The table below lists the electron affinity, band gap and ionisation energy of 10 films that contain sulfur. All values were calculated with LDA in VASP 6.6.1. The crystal structures used here had been relaxed beforehand with HSE06.

\begin{tabular}{lrrrrr}
\hline
crystal & crystal structure & film & electron affinity (eV) & band gap (eV) & ionisation energy (eV) \\
\hline
Sr2ZnCu2S2O2(100) & I4/mmm & 7.9 Å & 3.9 & 0.61 & 4.5 \\
Ag3AsS4(100) & Pmn2\_1 & 11.6 Å & 4.9 & 1.07 & 5.9 \\
K2S3(100) & Cmc2\_1 & 14.3 Å & 3.5 & 1.28 & 4.8 \\
In2S3(11-20) & R-3c & 13.1 Å & 6.0 & 0.39 & 6.4 \\
Mg2CdSeS2(010) & Cmc2\_1 & 10.7 Å & 4.1 & 2.22 & 6.3 \\
CaCu2S2(11-20) & P-3m1 & 7.7 Å & 3.2 & 1.06 & 4.3 \\
RhSbS(001) & P2\_13 & 12.0 Å & 4.9 & 0.24 & 5.1 \\
Cu2SiS3(100) & Cmc2\_1 & 16.2 Å & 3.8 & 1.57 & 5.4 \\
Bi2SO2(001) & Pnnm & 9.5 Å & 4.5 & 0.44 & 5.0 \\
SrS3(010) & Aea2 & 16.1 Å & 3.9 & 1.15 & 5.1 \\
\hline
\end{tabular}

- When the crystals were compared, those with a larger electron affinity mostly also had a higher ionisation energy.
- Bi2SO2(001) and Cu2SiS3(100) went against this. With 4.5 eV, Bi2SO2(001) had a larger electron affinity than Cu2SiS3(100), which had 3.8 eV. Even so, the ionisation energy of Bi2SO2(001), 5.0 eV, was lower than that of Cu2SiS3(100), 5.4 eV.
- Another exception was RhSbS(001) compared with Mg2CdSeS2(010). With 4.9 eV, RhSbS(001) had the larger electron affinity (against 4.1 eV for Mg2CdSeS2(010)), yet we obtained a lower ionisation energy for RhSbS(001), 5.1 eV against 6.3 eV.
- The mean electron affinity was 3.6 eV for the 3 crystals that contain copper and 4.5 eV for the remaining ones.
- In2S3(11-20) came out with the largest electron affinity, 6.0 eV, and CaCu2S2(11-20) with the smallest electron affinity, 3.2 eV.